This table contains calculated values of the volume per atom, density and density of states near the Fermi level for 10 crystals of space group P-6m2. The calculations were made with PBEsol in Quantum ESPRESSO.

| crystal | volume per atom (Å³) | density (g/cm³) | DOS within 0.2 eV of the Fermi level (states/eV per atom) |
|---|---|---|---|
| ZrHfWC | 16.01 | 12.1 | 0.885 |
| TaInSe2 | 22.95 | 8.2 | 0.382 |
| NiRu5 | 12.91 | 12.1 | 0.950 |
| Na6CS | 21.17 | 1.8 | 0.225 |
| Li6SbN | 14.27 | 2.6 | 0.035 |
| CaNi4Si2Pb | 15.47 | 7.2 | 0.662 |
| In2CdGeO6 | 13.00 | 6.5 | 0.087 |
| Li6TeC | 15.02 | 2.5 | 0.110 |
| Hf2NbMoN4 | 10.72 | 11.7 | 0.428 |
| Al5CuAg4 | 15.61 | 6.7 | 0.235 |

No clear relation between the density and the volume per atom is seen in this table. The relation used is density = mean atomic mass / volume per atom. If the mass is expressed in u and the volume in Å³, a factor of 1.6605 converts the result to g/cm³. The volume per atom ranges from 10.72 Å³ for Hf2NbMoN4 to 22.95 Å³ for TaInSe2.